### Table of Debye temperature, density and maximum zone-centre phonon frequency without LO shift for crystals of two elements

I used Quantum ESPRESSO with PBEsol to calculate the Debye temperature, density and maximum zone-centre phonon frequency without LO shift of 9 crystals of two elements. The table collects the results.

```
crystal,elastic Debye temperature (K),density (g/cm³),"max. phonon at Γ, no LO shift (cm⁻¹)"
Al2Ru (Fddd),579,6.271,470.1
ZrSi (Pnma),530,5.731,401.7
Ti3Hg (Pm-3n),389,8.520,326.3
NbSe (Pm-3m),335,6.896,300.6
CaPd2 (cubic Laves),304,7.624,263.3
BaPd5 (P6/mmm),281,9.847,234.4
YIn3 (Cu3Au type),232,7.567,166.4
In2Au (antifluorite),172,10.161,120.1
SrTl (CsCl type),160,7.497,92.8
```

Sorted by Debye temperature, the crystals stand in exactly the same order as sorted by maximum zone-centre phonon frequency without LO shift. The Debye temperature ranges from 160 K for SrTl to 579 K for Al2Ru.